The surface energy and mean nearest-neighbour distance of films with (001) faces, as calculated

The table below gives the surface energy and mean nearest-neighbour distance of 8 films with (001) faces, as calculated with EAM in LAMMPS 22 Jul 2025.

```json
[
  {"crystal": "Nb(001)", "crystal structure": "bcc", "film": "8.2 Å", "surface energy (J/m²)": 2.371, "mean nearest-neighbour distance (Å)": 2.78},
  {"crystal": "AuPd(001)", "crystal structure": "P2/m", "film": "11.5 Å", "surface energy (J/m²)": 1.185, "mean nearest-neighbour distance (Å)": 2.76},
  {"crystal": "Ta(001)", "crystal structure": "bcc", "film": "21.3 Å", "surface energy (J/m²)": 2.034, "mean nearest-neighbour distance (Å)": 2.85},
  {"crystal": "Au(001)", "crystal structure": "bcc", "film": "14.9 Å", "surface energy (J/m²)": 0.708, "mean nearest-neighbour distance (Å)": 2.82},
  {"crystal": "AlNi(001)", "crystal structure": "P2_13", "film": "6.9 Å", "surface energy (J/m²)": 1.819, "mean nearest-neighbour distance (Å)": 2.40},
  {"crystal": "Pd2Pt(001)", "crystal structure": "I4/mmm", "film": "5.9 Å", "surface energy (J/m²)": 1.388, "mean nearest-neighbour distance (Å)": 2.73},
  {"crystal": "Zr2Ag(001)", "crystal structure": "I4/mmm", "film": "17.9 Å", "surface energy (J/m²)": 1.963, "mean nearest-neighbour distance (Å)": 2.97},
  {"crystal": "Ag(001)", "crystal structure": "fcc", "film": "8.2 Å", "surface energy (J/m²)": 0.702, "mean nearest-neighbour distance (Å)": 2.86}
]
```

- No clear tendency is found when the surface energy is compared with the mean nearest-neighbour distance in this set.
- Similar values of mean nearest-neighbour distance, 2.85 Å for Ta(001) and 2.86 Å for Ag(001), go here with clearly different surface energies: 2.034 J/m² and 0.702 J/m².
- Of all crystals listed, Zr2Ag(001) has the largest mean nearest-neighbour distance, at 2.97 Å, and AlNi(001) the smallest, at 2.40 Å.